We calculate the elastic constant C11, bulk modulus and longitudinal speed of sound of 17 crystals of three elements with PET-OMAD-S, using UPET, and collect the results in the table below. Unlike the other columns, the mean atomic mass comes directly from the formula rather than from the calculations.

```
crystal                    C11 (GPa)  mean atomic mass (u)  bulk modulus (GPa)  longitudinal speed of sound (km/s)
NaIO4 (I4_1/a)                  48.3                    36               27.96                               3.267
ZnAl2Te4 (P-42m)                53.6                    90               35.97                               3.550
CdZnS2 (P3m1)                   93.8                    60               66.12                               4.597
CaNi2As2 (I4/mmm)              170.7                    61               92.54                               4.705
MgCdS2 (P3m1)                   80.2                    50               57.38                               4.738
ScAuSi (half-Heusler)          161.0                    90              122.63                               4.820
NbCoSb (half-Heusler)          245.3                    91              154.27                               4.957
Al4CuIr (R-3m)                 164.9                    61              108.42                               5.170
Hf3WO8 (P-4m2)                 428.9                    71              196.01                               5.388
RbMgF3 (cubic perovskite)      124.8                    33               71.71                               5.625
Al6Cu3Ir (P3m1)                199.9                    54              116.65                               5.768
Hf2TaC3 (P-3m1)                476.1                    96              255.18                               5.995
ScInN2 (P-4m2)                 219.2                    47              136.44                               6.071
CdSiN2 (P3m1)                  232.0                    42              155.33                               6.487
CaSnO3 (cubic perovskite)      313.0                    41              157.20                               7.146
NbSiC2 (P6_3mc)                324.0                    36              191.93                               7.741
Zr5SiN8 (F-43m)                339.0                    43              219.95                               7.950
```

The elastic constant C11 ranges from 48.3 GPa for NaIO4 to 476.1 GPa for Hf2TaC3. Crystals with a higher elastic constant C11 tend to have a higher bulk modulus as well, although the trend is not strict. The tendency does not hold for CaNi2As2 and ScAuSi. With an elastic constant C11 of 170.7 GPa, CaNi2As2 exceeds ScAuSi (161.0 GPa) in this respect, but its bulk modulus of 92.54 GPa is lower than that of ScAuSi, which is 122.63 GPa.